The table below gathers 13 films that contain gold and gives their mean nearest-neighbour distance and surface energy, all calculated with EAM in LAMMPS.

| crystal | crystal structure | film | mean nearest-neighbour distance (Å) | surface energy (J/m²) |
|---|---|---|---|---|
| TiAg2Au(110) | P4/mmm | 9.5 Å | 2.8125 | 0.83 |
| Ag2Au3(001) | Immm | 7.2 Å | 2.7866 | 0.90 |
| AgAu3Pd2(100) | C2/m | 11.6 Å | 2.7699 | 1.10 |
| Au2Pd(001) | I4/mmm | 12.1 Å | 2.7794 | 1.11 |
| AgAu3(010) | C2/m | 7.2 Å | 2.7312 | 1.14 |
| AuW(110) | CsCl type | 18.1 Å | 2.7876 | 1.14 |
| AgAu5(110) | C2/m | 5.4 Å | 2.6880 | 1.16 |
| Zr4CoAu(100) | I422 | 10.0 Å | 2.7607 | 1.25 |
| Au3Pd2(100) | C2/m | 4.0 Å | 2.6962 | 1.31 |
| Cu3Au(111) | Cu3Au type | 10.7 Å | 2.5884 | 1.32 |
| Ni2AgAu(010) | C2/m | 5.5 Å | 2.5306 | 1.32 |
| AuPd(11-20) | R-3m | 8.5 Å | 2.7009 | 1.43 |
| AgAuPt2(010) | C2/m | 7.0 Å | 2.6571 | 1.73 |

- In most cases, the crystals with the larger mean nearest-neighbour distance turn out to be the ones with the lower surface energy.
- The comparison between AuW(110) and AgAu3Pd2(100) breaks the pattern. The mean nearest-neighbour distance is 2.7876 Å for AuW(110) and 2.7699 Å for AgAu3Pd2(100), but the surface energy of AuW(110), 1.14 J/m², is higher than the 1.10 J/m² found for AgAu3Pd2(100).
- The highest surface energy in the table belongs to AgAuPt2(010), at 1.73 J/m², while TiAg2Au(110) sits at the other end with 0.83 J/m².